## Calculated elastic constant C13, mean nearest-neighbour distance and elastic constant C44 of crystals of space group P-3m1

The table lists the elastic constant C13, mean nearest-neighbour distance and elastic constant C44 of 14 crystals of space group P-3m1, calculated with PET-OMat-S in UPET.

```
crystal     C13 (GPa)  mean nearest-neighbour distance (Å)  C44 (GPa)
MoSe2O9         68.94                               1.8143     161.01
ZrNbN2         185.19                               2.2843     118.30
Zr2PC          120.30                               2.4425      94.35
Ta2NbGe3       132.25                               2.6323      93.24
TiCrSb2         63.70                               2.7517      82.63
CoPdSn2         78.08                               2.6365      72.91
Nb4Cr2C3       113.67                               2.1130      58.75
Mn2CdSnO6      109.65                               1.9930      49.69
TlIr2Sn2       104.04                               2.7361      45.81
InCu2Ag         73.26                               2.7401      32.22
PdPtTe4         34.62                               2.7243      23.15
Ag5AuSn6        42.49                               2.8700      18.53
NaLiCu2Te2      14.82                               2.7683       3.64
NaLiAg2Te2      11.88                               2.9485       1.42
```

Crystals with a larger mean nearest-neighbour distance tend to have a lower elastic constant C44. Ta2NbGe3 is an exception: its mean nearest-neighbour distance is larger than that of Mn2CdSnO6 (2.6323 Å against 1.9930 Å), yet its elastic constant C44 is higher (93.24 GPa against 49.69 GPa).

Comparing TiCrSb2 with PdPtTe4 gives a further deviation, since TiCrSb2 combines the larger mean nearest-neighbour distance (2.7517 Å, against 2.7243 Å for PdPtTe4) with the higher elastic constant C44 (82.63 GPa, against 23.15 GPa). The smallest mean nearest-neighbour distance, 1.8143 Å, belongs to MoSe2O9, and the largest, 2.9485 Å, to NaLiAg2Te2.